Films with (0001) faces that contain gold: mean nearest-neighbour distance and surface energy

Listed: mean nearest-neighbour distance and surface energy of 7 films with (0001) faces that contain gold, computed with PET-MAD-S 1.6 in UPET 0.3.1.

```
crystal,crystal structure,film,mean nearest-neighbour distance (Å),surface energy (J/m²)
CuAu2(0001),P-3m1,13.4 Å,2.649,0.68
Au(0001),hcp,21.9 Å,2.903,0.73
Ag3Au(0001),P6_3/mmc,7.1 Å,2.899,0.91
Mg3Au(0001),P6_3/mmc,8.5 Å,2.765,0.94
LaAu3(0001),P6_3/mmc,7.1 Å,2.935,0.98
Ag3Au2(0001),R-3m,11.8 Å,2.915,1.02
Cu9Au2Pt(0001),P-3m1,19.2 Å,2.592,1.38
```

The surface energy and the mean nearest-neighbour distance appear unrelated here. LaAu3(0001) has the largest mean nearest-neighbour distance in the table, at 2.935 Å. Cu9Au2Pt(0001) has the smallest, at 2.592 Å.